# Computed maximum shift of a host atom, density of states near the Fermi level and defect formation energy for lithium interstitials

In a series of VASP calculations with PBEsol, the maximum shift of a host atom, density of states near the Fermi level and defect formation energy were determined for 7 lithium interstitials, and the table summarizes the outcome.

```json
[
  {"crystal": "MgSnN2", "crystal structure": "P-6m2", "defect": "Li interstitial, cell of 33 atoms", "max. shift of a host atom (Å)": 0.145, "DOS within 0.4 eV of the Fermi level (states/eV per atom)": 0.046, "defect formation energy (eV)": -0.242},
  {"crystal": "Ga2PN", "crystal structure": "R3m", "defect": "Li interstitial, cell of 29 atoms", "max. shift of a host atom (Å)": 0.196, "DOS within 0.4 eV of the Fermi level (states/eV per atom)": 0.090, "defect formation energy (eV)": 0.250},
  {"crystal": "In2PN", "crystal structure": "P3m1", "defect": "Li interstitial, cell of 37 atoms", "max. shift of a host atom (Å)": 0.199, "DOS within 0.4 eV of the Fermi level (states/eV per atom)": 0.094, "defect formation energy (eV)": -0.825},
  {"crystal": "Al2Ga2PN3", "crystal structure": "P3m1", "defect": "Li interstitial, cell of 33 atoms", "max. shift of a host atom (Å)": 0.223, "DOS within 0.4 eV of the Fermi level (states/eV per atom)": 0.117, "defect formation energy (eV)": 1.415},
  {"crystal": "LiTiS2", "crystal structure": "P-3m1", "defect": "Li interstitial, cell of 37 atoms", "max. shift of a host atom (Å)": 0.310, "DOS within 0.4 eV of the Fermi level (states/eV per atom)": 0.433, "defect formation energy (eV)": -0.094},
  {"crystal": "ZnCuO2", "crystal structure": "P3m1", "defect": "Li interstitial, cell of 37 atoms", "max. shift of a host atom (Å)": 0.416, "DOS within 0.4 eV of the Fermi level (states/eV per atom)": 0.598, "defect formation energy (eV)": -1.888},
  {"crystal": "TaMo2Si2C5", "crystal structure": "P3m1", "defect": "Li interstitial, cell of 41 atoms", "max. shift of a host atom (Å)": 0.681, "DOS within 0.4 eV of the Fermi level (states/eV per atom)": 0.456, "defect formation energy (eV)": -0.051}
]
```

A general tendency emerges from the data, in that a higher density of states near the Fermi level is usually found in crystals with a larger maximum shift of a host atom. One pair that departs from this trend is the Li interstitial in TaMo2Si2C5 and the Li interstitial in ZnCuO2. Although the maximum shift of a host atom of the Li interstitial in TaMo2Si2C5 is larger (0.681 Å compared with 0.416 Å), its density of states near the Fermi level of 0.456 states/eV per atom is lower than the 0.598 states/eV per atom found for the Li interstitial in ZnCuO2. Averaged over the 4 crystals that contain nitrogen, the maximum shift of a host atom comes to 0.191 Å, compared with 0.469 Å for the others. The calculated maximum shift of a host atom reaches its largest value for the Li interstitial in TaMo2Si2C5, namely 0.681 Å, and its smallest for the Li interstitial in MgSnN2, namely 0.145 Å. The defects carry no charge, and their energies assume that atoms are exchanged with the pure elements.